Table of Debye temperature and effective hole mass for crystals that contain oxygen

16 crystals that contain oxygen were calculated with PBEsol in the unnamed code. The table gives their Debye temperature and effective hole mass.

```
crystal,structure,elastic Debye temperature (K),hole mass (mₑ)
Tl2CuAuO2,C2/m,83,0.988
SnSiO4,C2,252,2.176
AsNO,I2_12_12_1,348,2.145
GaBiTeO6,P312,425,0.620
Y2O3,P-3m1,426,0.886
Ba2TaAsO6,Fm-3m,441,0.329
ThZr2O6,P-31m,443,1.375
NbGaO4,I-4m2,446,1.211
Lu2Zr2O7,Fd-3m,492,1.221
Li2NbBiO6,R-3,526,2.014
La2Mn2O7,Fd-3m,549,2.232
GdY3Sc4O12,Pm,574,0.976
PNO,I2_12_12_1,621,2.072
Y2Mn2O7,Fd-3m,679,1.991
TiAl2O5,Cmcm,792,1.028
SiO2,rutile,1164,1.227
```

The effective hole mass ranges from 0.329 mₑ for Ba2TaAsO6 to 2.232 mₑ for La2Mn2O7. Sorting by effective hole mass gives no recognizable pattern in Debye temperature. Tl2CuAuO2: effective hole mass 0.988 mₑ, Debye temperature 83 K. GdY3Sc4O12: effective hole mass 0.976 mₑ, Debye temperature 574 K. Close in effective hole mass, far apart in Debye temperature.